# Table of Poisson's ratio and Debye temperature: crystals of two elements

For 15 crystals of two elements, the Poisson's ratio and Debye temperature were calculated with EAM using LAMMPS, and the table gives the results.

| crystal | structure | Poisson's ratio | elastic Debye temperature (K) |
|---|---|---|---|
| AuPt7 | Fm-3m | 0.4079 | 213.66 |
| AlMo2 | fluorite | 0.4028 | 277.54 |
| FePt3 | Cu3Au type | 0.3698 | 282.58 |
| Al6Ag | R-3 | 0.3662 | 342.84 |
| Fe4Ni3 | R-3m | 0.3485 | 350.50 |
| FeCo | Cmmm | 0.3367 | 425.79 |
| Al5Cu | P2/m | 0.3303 | 426.87 |
| CoCu | P-3m1 | 0.3232 | 377.37 |
| CoCu | Cm | 0.3065 | 384.41 |
| TiMo6 | Fmmm | 0.3012 | 444.87 |
| ReW3 | P2/m | 0.2980 | 429.58 |
| Ti2W5 | Fmmm | 0.2930 | 351.58 |
| TiMo3 | Pm-3n | 0.2911 | 470.72 |
| TaW7 | Pm-3 | 0.2896 | 354.61 |
| FeMo3 | Fm-3m | 0.2824 | 445.13 |

The Poisson's ratio ranges from 0.2824 for FeMo3 to 0.4079 for AuPt7. Crystals with a higher Poisson's ratio mostly have a lower Debye temperature. Compare Al5Cu with Ti2W5: the Poisson's ratio is 0.3303 against 0.2930, while the Debye temperature is 426.87 K against 351.58 K, so Al5Cu has the higher Debye temperature despite the higher Poisson's ratio.